## Table of basal-plane product of resistivity and mean free path and volume per atom for crystals of space group I4/mmm

The basal-plane product of resistivity and mean free path and volume per atom shown here were obtained from PBEsol calculations in VASP for 11 crystals of space group I4/mmm.

```
crystal   basal-plane product of resistivity and mean free path (×10⁻¹⁶ Ω m²)  volume per atom (Å³)
ZrMo2CN2                                                                 7.30                 10.73
Hf2TiN3                                                                  6.14                 10.78
Hf3CN2                                                                   8.59                 11.62
Al3W2                                                                   11.38                 15.23
LaCo2P2                                                                 12.52                 15.37
CaCo2Ge2                                                                19.27                 15.66
TaAl2                                                                    9.30                 16.37
Ti3Ag                                                                    8.32                 16.38
AlCu2Se2                                                                16.19                 17.21
BaPd2As2                                                                17.11                 20.78
SrIn4                                                                   22.11                 28.49
```

- When the crystals were compared, those with a larger volume per atom mostly also had a larger basal-plane product of resistivity and mean free path.
- Ti3Ag and Al3W2 went against this. With 16.38 Å³, Ti3Ag had a larger volume per atom than Al3W2, which had 15.23 Å³. Even so, the basal-plane product of resistivity and mean free path of Ti3Ag, 8.32 ×10⁻¹⁶ Ω m², was smaller than that of Al3W2, 11.38 ×10⁻¹⁶ Ω m².
- The largest volume per atom in the table was found for SrIn4, at 28.49 Å³, while the smallest volume per atom was that of ZrMo2CN2, at 10.73 Å³.